Below are 10 crystals that contain chlorine. For each, the table gives elastic constant C12 and elastic constant C33, calculated with PET-MAD-S 1.6+D3(BJ) in UPET.

```
crystal   structure  C12 (GPa)  C33 (GPa)
CuAgBrCl       P3m1         38       71.7
LaTeCl       P6_3mc         41       67.3
TiAsCl         P3m1         29       58.7
AgBiPCl         R3m         43       52.9
CdHgPCl         R3m         50       39.0
CuBiAsCl       P3m1         24       37.6
Ag4I3Cl        P3m1         21       29.8
Ca2BrCl3       P3m1         12       20.3
MgZnCl4       P-4m2          6       16.8
AuCl       P4_2/ncm         17       16.2
```

The highest elastic constant C12 belongs to CdHgPCl (50 GPa). The lowest elastic constant C12 belongs to MgZnCl4 (6 GPa). In most cases, the elastic constant C33 is higher when the elastic constant C12 is higher. This is a tendency, not a law. CdHgPCl goes against this. Its elastic constant C12 is higher than that of CuAgBrCl, 50 GPa against 38 GPa. Yet its elastic constant C33 is lower: 39.0 GPa against 71.7 GPa.